### Crystals of space group P4mm compared by mean nearest-neighbour distance and density of states near the Fermi level

We calculate the mean nearest-neighbour distance and density of states near the Fermi level of 7 crystals of space group P4mm. We use r2SCAN and run the calculations in GPAW. The table below shows the results. The column of mean atomic mass needs no calculation. The formula determines it.

```
crystal    mean atomic mass (u)  mean nearest-neighbour distance (Å)  DOS within 0.2 eV of the Fermi level (states/eV per atom)
KTiO3                     26.99                               2.0184                                                       0.49
KSnO3                     41.16                               2.1454                                                       0.98
Ba2VBiN4                  73.83                               2.2271                                                       0.16
BaSrPb2O6                 73.53                               2.2800                                                       0.15
TiAlCoIr                  81.50                               2.5517                                                       0.55
TaCo3Ru3W                105.60                               2.5903                                                       0.78
TaNb2Ru2W                125.46                               2.7412                                                       0.80
```

- At the top of the mean nearest-neighbour distance scale stands TaNb2Ru2W, with 2.7412 Å. At the bottom stands KTiO3, with 2.0184 Å.
- The mean nearest-neighbour distance and the mean atomic mass tend to rise together. A larger mean nearest-neighbour distance usually goes with a higher mean atomic mass.
- An exception is BaSrPb2O6 against Ba2VBiN4. Its mean nearest-neighbour distance is larger (2.2800 Å against 2.2271 Å), yet its mean atomic mass is lower (73.53 u against 73.83 u).